# Calculated minimum direct gap, formation energy, effective electron mass and volume per atom of crystals that contain titanium

Below are 8 crystals that contain titanium with their minimum direct gap, formation energy, effective electron mass and volume per atom, all calculated with HSE06 using VASP.

```
crystal       structure  minimum direct gap (eV)  formation energy (eV/atom)  electron mass (mₑ)  volume per atom (Å³)
Ti2SiGeO8         I-4m2                    4.453                       -2.64                 3.0                  9.99
Li8TiSnO8          Amm2                    5.285                       -2.23                 0.7                 10.17
Sr2HfTiO6          I4/m                    4.287                       -3.43                 0.7                 12.69
TiNiGe     half-Heusler                    1.859                       -0.77                 0.6                 14.67
TiIrSb     half-Heusler                    2.601                       -1.06                 0.6                 18.97
SrTiO3           I4/mcm                    3.356                       -3.32                 0.6                 11.84
Ba2TiPbO6         Fm-3m                    3.133                       -2.51                 0.4                 13.96
TiIrAs     half-Heusler                    1.708                       -1.09                 0.3                 16.88
```

Crystals with a larger minimum direct gap mostly have a larger effective electron mass. An exception: Ba2TiPbO6 has a larger minimum direct gap than TiNiGe (3.133 eV against 1.859 eV), and still its effective electron mass of 0.4 mₑ is smaller than that of TiNiGe, 0.6 mₑ. The effective electron mass ranges from 0.3 mₑ for TiIrAs to 3.0 mₑ for Ti2SiGeO8.